## Tabulated volume per atom and elastic constant C11 of crystals of three elements

The table below lists the volume per atom and elastic constant C11 of 10 crystals of three elements, calculated with SevenNet-0 in SevenNet.

| crystal | volume per atom (Å³) | C11 (GPa) |
|---|---|---|
| Cu2AgSn (F-43m) | 16.296 | 78.5 |
| BaRuO3 (cubic perovskite) | 13.454 | 186.8 |
| MgBi2O6 (P-42_1m) | 13.751 | 135.9 |
| InCuSe2 (P6_3/mmc) | 27.206 | 39.1 |
| TiCo2Sn (Heusler) | 14.116 | 165.6 |
| Sr3InO (Pm-3m) | 28.332 | 71.7 |
| Al3In5P8 (R3m) | 24.163 | 109.6 |
| InCoCu (P3m1) | 14.936 | 232.1 |
| HfVFe2 (Heusler) | 13.792 | 222.6 |
| Ga2Cd3O6 (R3m) | 13.831 | 125.1 |

In general, a larger volume per atom goes with a lower elastic constant C11, although the trend is not strict. The comparison of InCoCu with MgBi2O6 departs from the trend: the volume per atom is 14.936 Å³ for InCoCu and 13.751 Å³ for MgBi2O6, but the elastic constant C11 is 232.1 GPa and 135.9 GPa, so InCoCu has the higher value.